The table below lists the formation energy and volume per atom of 11 crystals that contain ruthenium, which I calculated with PBE in VASP.

| crystal | structure | formation energy (eV/atom) | volume per atom (Å³) |
|---|---|---|---|
| YRu2ReSi2 | Cmmm | -0.506 | 16.40 |
| Zn7Co8RuSb8 | Fm-3m | -0.163 | 16.36 |
| Tm2Cr4Ru13 | R3m | -0.011 | 15.08 |
| AlAgPtRu2 | I4mm | -0.034 | 14.90 |
| Co2IrRuSi8 | R3m | -0.415 | 14.08 |
| Ga5Co2Ru3 | R-3m | -0.273 | 13.21 |
| Ni2CuRu | P-6m2 | 0.094 | 12.06 |
| MnCo9PtRu | P3m1 | 0.079 | 11.74 |
| Ta2Ru2CN3 | P3m1 | 0.032 | 11.64 |
| Sc5RuN6 | P-3m1 | -1.517 | 11.14 |
| RuO2 | Pa-3 | -0.979 | 9.64 |

For these crystals, knowing the formation energy says little about the volume per atom. The formation energy ranges from -1.517 eV/atom for Sc5RuN6 to 0.094 eV/atom for Ni2CuRu.